Defect formation energy and maximum atomic spin moment computed for potassium vacancies

We calculated the defect formation energy and maximum atomic spin moment of 16 potassium vacancies with r2SCAN, using VASP, and the results are collected in the following table.

| crystal | crystal structure | defect | defect formation energy (eV) | max. spin moment of an atom (μB) |
|---|---|---|---|---|
| K2NaAlF6 | Fm-3m | K vacancy, cell of 39 atoms | 7.4 | 0.040 |
| K2Te | antifluorite | K vacancy, cell of 23 atoms | 3.0 | 0.116 |
| K2WO4 | C2/m | K vacancy (site 2 of 2), cell of 27 atoms | 5.7 | 0.144 |
| K4Br2O | I4/mmm | K vacancy (14-fold site), cell of 34 atoms | 2.1 | 0.214 |
| KCl | rock salt | K vacancy, cell of 31 atoms | 5.9 | 0.094 |
| K3TaO8 | I-42m | K vacancy (4-fold site), cell of 23 atoms | 4.6 | 0.109 |
| K2PO3F | Pnma | K vacancy (8-fold site), cell of 27 atoms | 5.2 | 0.139 |
| K2PtCl4 | P4/mmm | K vacancy, cell of 27 atoms | 4.6 | 0.155 |
| K3NbO8 | I-42m | K vacancy (12-fold site), cell of 23 atoms | 4.6 | 0.112 |
| CsK3IBr3 | Pm-3m | K vacancy, cell of 31 atoms | 4.9 | 0.094 |
| KH | rock salt | K vacancy, cell of 31 atoms | 3.5 | 0.052 |
| KNbO3 | P4mm | K vacancy, cell of 29 atoms | 5.0 | 0.108 |
| K2O | antifluorite | K vacancy, cell of 47 atoms | 1.9 | 0.081 |
| K2PdCl4 | P4/mmm | K vacancy, cell of 27 atoms | 5.0 | 0.141 |
| KCSN | Pbcm | K vacancy, cell of 31 atoms | 4.4 | 0.071 |
| KMgF3 | cubic perovskite | K vacancy, cell of 39 atoms | 7.3 | 0.041 |

The largest maximum atomic spin moment in the table is that of the K vacancy in K4Br2O, at 0.214 μB, whereas the K vacancy in K2NaAlF6, at 0.040 μB, has the smallest. No clear relation between the maximum atomic spin moment and the defect formation energy is apparent in these data. Averaged over the 3 crystals that contain fluorine, the maximum atomic spin moment is 0.073 μB, and over the others 0.115 μB. Each defect is taken to be neutral, and the energies refer to atoms added or removed by exchange with the pure elements.